We calculated the band gaps of 10 crystals that contain germanium. The calculations used HSE03 and were run in the unnamed plane-wave code. Before these calculations, the structures had been relaxed with PBE. The mean atomic mass comes from the formula, not from the calculations.

| crystal | band gap (eV) | mean atomic mass (u) |
|---|---|---|
| Ge3Sb4 (P6_3/m) | 0.0 | 100.70 |
| SrGeSe3 (R32) | 0.0 | 79.43 |
| Ge3C (Cm) | 0.0 | 57.48 |
| BaCu2GeO4 (P-3m1) | 0.0 | 50.13 |
| SrCaGe2O6 (P4/mmm) | 1.6 | 36.90 |
| ZrGe3O8 (P2/m) | 2.7 | 36.43 |
| GeO2 (P3_121) | 4.8 | 34.88 |
| MgZnGe4O10 (Amm2) | 3.1 | 33.76 |
| Mg2ZnGeO4 (R3m) | 2.4 | 31.33 |
| Si3GeO8 (C2/m) | 5.3 | 23.74 |

The mean atomic mass and the band gap tend to move in opposite directions. A higher mean atomic mass usually comes with a smaller band gap. Compare GeO2 with Mg2ZnGeO4. The mean atomic mass is 34.88 u for GeO2 and 31.33 u for Mg2ZnGeO4. The band gap is 4.8 eV for GeO2 and 2.4 eV for Mg2ZnGeO4, so it is larger for the crystal with the higher mean atomic mass. The mean band gap is 2.8 eV for the 7 crystals that contain oxygen, and 0.0 eV for the others.

Some of these crystals exist only on paper. The calculations do not show whether all of them can be made.